# Computed change in volume per atom, distance to the site's neighbours and maximum gap near the Fermi level, point defects in crystals that contain zinc

The table lists change in volume per atom, distance to the site's neighbours and maximum gap near the Fermi level for 12 point defects in crystals that contain zinc, calculated with r2SCAN+D3(BJ) in the unnamed code.

| crystal | crystal structure | defect | change in volume (%) | mean distance to neighbours (Å) | max. gap near the Fermi level (eV) |
|---|---|---|---|---|---|
| ZnSnAs2 | I-42d | Ga-doped, cell of 32 atoms | 1.102 | 2.471 | 0.27 |
| Cu2ZnSnSe4 | I-4 | Cl-doped, cell of 40 atoms | 0.497 | 2.593 | 0.36 |
| ZnSn3O4 | I4mm | Ga-doped, cell of 32 atoms | -0.740 | 2.023 | 0.61 |
| Zn5HgSeS5 | P3m1 | Cl-doped, cell of 48 atoms | 1.446 | 2.560 | 1.08 |
| Zn2PN3 | Cmc2_1 | Se-doped, cell of 36 atoms | 4.674 | 2.311 | 1.30 |
| BaZn2O3 | Immm | 5.56% In | 1.773 | 2.132 | 1.94 |
| ZnTe | wurtzite | Be-doped, cell of 36 atoms | -1.248 | 2.477 | 2.03 |
| ZnS | wurtzite | 12.5% Te | 5.178 | 2.539 | 2.15 |
| ZnAg2SiS4 | Pc | Se-doped, cell of 32 atoms | 0.879 | 2.502 | 2.23 |
| ZnGeN2 | Pna2_1 | F-doped, cell of 32 atoms | 0.969 | 2.213 | 2.43 |
| ZnAl2O4 | spinel | 12.5% Se | 1.965 | 2.141 | 2.73 |
| CaZnC2O6 | R-3 | B-doped, cell of 40 atoms | 0.322 | 1.359 | 4.61 |

In this set, the distance to the site's neighbours does not follow the change in volume per atom in any clear way. The change in volume per atom is largest for ZnS with 12.5% Te and smallest for Be-doped ZnTe, at 5.178 % and -1.248 %.